## Crystals of four elements: computed estimated Vickers hardness, longitudinal speed of sound, formation energy and Poisson's ratio

The following table holds the estimated Vickers hardness, longitudinal speed of sound, formation energy and Poisson's ratio of 6 crystals of four elements. All values come from calculations with PET-OMAD-S in UPET 0.3.1. These results say nothing about whether all the crystals can be made. Some of them have never left the page.

| crystal | structure | estimated Vickers hardness (GPa) | longitudinal speed of sound (km/s) | formation energy (eV/atom) | Poisson's ratio |
|---|---|---|---|---|---|
| Si4Ge2SnC3 | Cm | 11.43 | 7.08 | 0.237 | 0.25 |
| AlBSbP | R3m | 7.89 | 6.17 | -0.089 | 0.25 |
| Al2Ga3Sb4As | Imm2 | 4.26 | 4.24 | -0.154 | 0.27 |
| AlGaSbAs | Pm | 4.92 | 4.58 | -0.211 | 0.26 |
| Ga3InAsP3 | P3m1 | 5.64 | 5.08 | -0.303 | 0.27 |
| Al2Ga3InN6 | R3 | 14.32 | 7.42 | -0.786 | 0.27 |

The formation energy spans from -0.786 eV/atom for Al2Ga3InN6 to 0.237 eV/atom for Si4Ge2SnC3. Crystals with a higher Poisson's ratio mostly have a lower formation energy. A case that does not fit is the comparison of Al2Ga3Sb4As (Poisson's ratio 0.27, formation energy -0.154 eV/atom) with AlGaSbAs (Poisson's ratio 0.26, formation energy -0.211 eV/atom), where the higher Poisson's ratio is accompanied by a higher formation energy.